Each row of the table is one of 13 crystals that contain carbon. The density, mean nearest-neighbour distance and minimum direct gap are given for each. The calculations used optB86b-vdW and were run in VASP 6.6.1.

```
crystal              density (g/cm³)  mean nearest-neighbour distance (Å)  minimum direct gap (eV)
H10C15O2 (P-1)                  1.49                                1.160                     1.66
CdCN2 (R-3m)                    4.76                                1.521                     2.36
NaCSN (R3m)                     1.75                                1.635                     4.20
SiC2 (P-3m1)                    3.13                                1.640                     2.23
SiC (P6_3/mmc)                  2.05                                1.787                     1.61
GeC (R-3m)                      5.52                                1.794                     1.50
SiC (Cm)                        2.98                                1.813                     2.50
Be2C (antifluorite)             2.45                                1.877                     4.18
SiC (wurtzite)                  3.18                                1.890                     3.98
HfSiC2 (P6_3mc)                 7.29                                1.972                     1.04
ZrSiC2 (P6_3mc)                 4.47                                1.979                     0.90
HfSiC2 (P3m1)                   7.28                                1.980                     0.92
SnC (wurtzite)                  6.70                                2.189                     0.83
```

The mean nearest-neighbour distance and the density tend to rise together in this table. A crystal with a larger mean nearest-neighbour distance will most often have a higher density. A few may break the pattern. Here is a case that breaks the rule. Be2C has a mean nearest-neighbour distance of 1.877 Å, CdCN2 one of 1.521 Å. So the mean nearest-neighbour distance is larger for Be2C. Its density is 2.45 g/cm³, though, and that is lower than 4.76 g/cm³ for CdCN2. GeC and SiC (Cm) have nearly equal mean nearest-neighbour distance, 1.794 Å and 1.813 Å. Yet for GeC the density is 5.52 g/cm³, and for SiC (Cm) it is 2.98 g/cm³. In this set, HfSiC2 (P6_3mc) has the highest density: 7.29 g/cm³. H10C15O2 lies at the other end, with 1.49 g/cm³.